For 14 crystals that contain lanthanum, the volume per atom and net spin moment per atom were calculated with PBE in VASP 6.6.1 and are given in the table.

```
crystal       structure  volume per atom (Å³)  net moment per atom (μB)
LaGa3Fe        P6_3/mmc                  19.2                     0.395
LaIn6Ni7           Ibam                  17.1                     0.000
La2FeCo17Ge8       Fmmm                  13.3                     0.567
La3PrCl4O4         I4mm                  19.6                     0.167
LaCo9Si4         I4/mcm                  12.4                     0.357
La3ZnNi3           Cmcm                  21.3                     0.000
La2Ni7As4        Pmn2_1                  15.6                     0.000
LaCo6Ni6B6         R-3m                  10.1                     0.058
LaIn4Co4       P6_3/mmc                  18.6                     0.000
LaFeO3              R3m                  12.4                     0.000
LaV2SiGe           Imma                  19.2                     0.000
LaVCuGe            Pnma                  20.5                     0.691
La2InFeNi          Pbam                  23.5                     0.000
La2Fe9Co3P7         P-6                  12.5                     0.052
```

No clear link between net spin moment per atom and volume per atom appears here. The largest volume per atom in the table belongs to La2InFeNi (23.5 Å³), the smallest to LaCo6Ni6B6 (10.1 Å³).